Calculated electron affinity and minimum direct gap for films that contain magnesium

In this section we compare 10 films that contain magnesium. With LAK in VASP, we calculate their electron affinity and minimum direct gap, which the table lists. The calculations use crystal structures that we relax beforehand with PBEsol.

| crystal | crystal structure | film | electron affinity (eV) | minimum direct gap (eV) |
|---|---|---|---|---|
| NaMgAs(101) | P4/nmm | 11.2 Å | 4.2 | 0.9 |
| Mg2AsCl(11-20) | R3m | 6.5 Å | 3.7 | 1.1 |
| MgGeN2(11-20) | P3m1 | 9.6 Å | 3.7 | 1.4 |
| Mg2ZnCdS4(11-20) | R-3m | 7.4 Å | 3.9 | 1.7 |
| MgPbO2(100) | P4/nmm | 8.0 Å | 2.9 | 2.1 |
| MgZnCd3Te5(11-20) | R3m | 9.0 Å | 3.3 | 2.2 |
| MgZn2CdTe4(010) | Cm | 6.6 Å | 3.4 | 2.3 |
| MgCd4Te2Se3(11-20) | R3m | 4.4 Å | 3.4 | 2.5 |
| Mg3ZnSn2O6(100) | – | 13 Å, Sn at the surface | 3.1 | 2.6 |
| MgO(10-10) | wurtzite | 8.6 Å | 2.4 | 3.5 |

At 4.2 eV, the electron affinity of NaMgAs(101) is the largest electron affinity in the table. The smallest electron affinity belongs to MgO(10-10), with 2.4 eV. Crystals with a larger minimum direct gap tend to have a smaller electron affinity. MgCd4Te2Se3(11-20) does not follow this trend. Its minimum direct gap is larger than that of MgPbO2(100) (2.5 eV against 2.1 eV), but its electron affinity is larger (3.4 eV against 2.9 eV). Taking the 3 crystals that contain oxygen as one group, we obtain a mean electron affinity of 2.8 eV. The other crystals give 3.7 eV.